# Films with (010) faces, with ionisation energy, electron affinity and minimum direct gap

Calculated ionisation energy, electron affinity and minimum direct gap are tabulated for 10 films with (010) faces. Calculations were done with HSE06@PBE in GPAW. Prior to these calculations, all structures had been relaxed with PBEsol.

| crystal | crystal structure | film | ionisation energy (eV) | electron affinity (eV) | minimum direct gap (eV) |
|---|---|---|---|---|---|
| CaPbF4(010) | P2_1/m | 7.5 Å | 7.72 | 1.61 | 6.192 |
| SiGe(010) | Imm2 | 3.9 Å, H-capped | 5.35 | 2.60 | 2.752 |
| Mg3Se2S(010) | Cmc2_1 | 3.6 Å | 6.87 | 2.69 | 4.237 |
| Li2AlGaO4(010) | C2/m | 5.7 Å | 7.45 | 2.72 | 4.733 |
| PbCO3(010) | Pnma | 7.7 Å | 7.94 | 2.81 | 5.133 |
| ZrHfO4(010) | P2_1/c | 9.7 Å | 8.88 | 2.82 | 6.057 |
| SiGe5(010) | Imm2 | 12.0 Å, H-capped | 4.70 | 3.34 | 1.533 |
| Sn2TeS(010) | Cm | 8.5 Å | 4.70 | 3.61 | 1.165 |
| Al2Ga3As5(010) | Cm | 8.1 Å | 5.52 | 3.82 | 1.979 |
| Al2GaP3(010) | Imm2 | 5.8 Å | 5.98 | 4.79 | 1.430 |

- A tendency is seen: as the electron affinity rises, the minimum direct gap mostly falls.
- Compare ZrHfO4(010) (electron affinity 2.82 eV, minimum direct gap 6.057 eV) with SiGe(010) (electron affinity 2.60 eV, minimum direct gap 2.752 eV). ZrHfO4(010) has the larger electron affinity, yet the larger minimum direct gap.
- At 4.79 eV, the electron affinity of Al2GaP3(010) is the largest in the table. The smallest is that of CaPbF4(010), at 1.61 eV.
- Averaged over the 3 crystals that contain gallium, the electron affinity is 3.78 eV. Over the remaining crystals it is 2.78 eV.